Calculations with PBE in CP2K were made for 7 films that contain nitrogen, and the work function and density of states near the Fermi level obtained from them are listed below. Relaxation of the crystal structures had been carried out earlier, with PBEsol.

```
crystal	crystal structure	film	work function (eV)	DOS within 0.2 eV of the Fermi level (states/eV per atom)
Nb4V2C3N3(100)	C2/m	13.7 Å	3.948	0.51
ZrHf2CN2(10-10)	P-3m1	11.2 Å	3.712	0.28
Ti4C3N(11-20)	R-3m	4.5 Å	3.740	0.50
WN(11-20)	WC type	8.5 Å	4.546	0.51
HfVN2(11-20)	P-6m2	7.3 Å	3.786	0.64
Zr2Ti2NbN5(010)	Immm	8.8 Å	2.555	0.39
Zr2HfN3(001)	I4/mmm	13.6 Å	2.096	0.32
```

Crystals with a larger work function tended to have a higher density of states near the Fermi level as well. An exception was found in WN(11-20) and HfVN2(11-20). Although the work function was larger for WN(11-20) (4.546 eV) than for HfVN2(11-20) (3.786 eV), the density of states near the Fermi level of WN(11-20) was lower: 0.51 states/eV per atom against 0.64 states/eV per atom. The work function of ZrHf2CN2(10-10), 3.712 eV, lay close to that of HfVN2(11-20), 3.786 eV. Their density of states near the Fermi level, on the other hand, was clearly different: 0.28 states/eV per atom against 0.64 states/eV per atom.